Elastic constant C12, formation energy, elastic constant C44 and minimum direct gap calculated for crystals of space group F-43m

For 15 crystals of space group F-43m, the elastic constant C12, formation energy, elastic constant C44 and minimum direct gap were calculated with PBEsol, using VASP 6.6.1. The results are given in the table below.

```
crystal    C12 (GPa)  formation energy (eV/atom)  C44 (GPa)  minimum direct gap (eV)
CaMgAl4O8     155.50                     -3.0484      102.1                     4.69
CsNaGeF6       24.42                     -2.7274       15.3                     5.84
Mg4ZrSnO8     125.93                     -2.7067       88.9                     2.58
LiTlGeF6       39.80                     -2.4597       18.5                     4.67
Mg4SiPbO8     114.13                     -2.3951       81.5                     1.77
CaSO4          46.02                     -2.2049        8.3                     5.18
ZnWO4          63.08                     -1.9240       15.8                     5.08
ZnIn4CdO8     119.86                     -1.5547       62.3                     1.10
Zr5SiN8       158.90                     -1.4792       83.4                     0.86
ZnSO4          74.66                     -1.4535       14.6                     4.52
TiSi5N8       204.17                     -1.1536      230.2                     3.17
HfSi5N8       210.87                     -1.1222      189.7                     3.38
Si4GePbN8     184.91                     -0.6145      227.7                     1.95
TiAl2Ru       161.19                     -0.5602      120.1                     0.49
Be5Pt          56.05                     -0.4807      163.3                     0.76
```

Of the crystals in the table, HfSi5N8 has the highest elastic constant C12, at 210.87 GPa, and CsNaGeF6 has the lowest, at 24.42 GPa. In most cases, a higher elastic constant C12 goes together with a higher elastic constant C44.

Comparing ZnIn4CdO8 with Be5Pt shows an exception. The elastic constant C12 of ZnIn4CdO8 is higher (119.86 GPa against 56.05 GPa), while its elastic constant C44 is lower (62.3 GPa against 163.3 GPa). Of the crystals in the table, 4 contain nitrogen. Their mean elastic constant C12 is 189.71 GPa, while the remaining crystals average 89.15 GPa.